This table covers 13 crystals that contain antimony. For each, the elastic constant C13 and Poisson's ratio were computed with MACE-MPA-0+D3(BJ). MACE was used.

| crystal | C13 (GPa) | Poisson's ratio |
|---|---|---|
| BiSbI6 (R3) | 4.7 | 0.2146 |
| BiSbI6 (P312) | 2.1 | 0.2164 |
| SbAsI3Cl3 (P3) | 4.2 | 0.2280 |
| Sb3AsTe4Se2 (R3m) | 30.0 | 0.2959 |
| Zr4BiSb3O14 (R-3m) | 121.3 | 0.3111 |
| Al2Ga2InSb5 (R3m) | 31.2 | 0.3113 |
| AlGaInSb3 (P3m1) | 30.5 | 0.3135 |
| Al4GaSb4P (R3m) | 39.8 | 0.3178 |
| B6Sb5N (P31m) | 76.3 | 0.3206 |
| Al4SbAsP2 (R3m) | 55.8 | 0.3244 |
| AlTlSb2 (P-4m2) | 44.4 | 0.3540 |
| CuSbPBr (P3m1) | 31.5 | 0.3583 |
| Zn4Si3GeSb8 (P-4) | 51.3 | 0.3602 |

When the crystals are compared, a higher elastic constant C13 is usually matched by a higher Poisson's ratio. Against this tendency, the Poisson's ratio of Zr4BiSb3O14 (0.3111) is lower than that of CuSbPBr (0.3583), although Zr4BiSb3O14 has a higher elastic constant C13 (121.3 GPa against 31.5 GPa). Of all entries, the Poisson's ratio of Zn4Si3GeSb8 is highest (0.3602). That of BiSbI6 (R3) is lowest (0.2146). It cannot be concluded from calculations of this kind that every crystal listed can be made. Some of them exist only on paper.